The following table collects the calculated distance to the site's neighbours and change in volume per atom of 8 point defects in crystals that contain indium. The calculations were carried out in VASP 6.6.1 at the r2SCAN level.

\begin{tabular}{lrrrr}
\hline
crystal & crystal structure & defect & mean distance to neighbours (Å) & change in volume (\%) \\
\hline
In4PN3 & P-43m & Te-doped, cell of 32 atoms & 2.70 & 2.446 \\
AlInSbAs & P3m1 & 11.1\% Te & 2.86 & 2.101 \\
In4Sb3As & Amm2 & 6.25\% Cd & 2.78 & -0.443 \\
ZnIn4CdO8 & F-43m & N-doped, cell of 28 atoms & 2.21 & 0.476 \\
In5Sb3As2 & R3m & 20\% Mg & 2.70 & -1.398 \\
In2SbAs & P-4m2 & 12.5\% Zn & 2.58 & -3.300 \\
Mg5In & P-62m & Cd-doped, cell of 36 atoms & 3.14 & -0.612 \\
GaIn3P4 & Amm2 & 6.25\% Se & 2.69 & 1.764 \\
\hline
\end{tabular}

No systematic dependence of the change in volume per atom on the distance to the site's neighbours can be discerned among the crystals listed.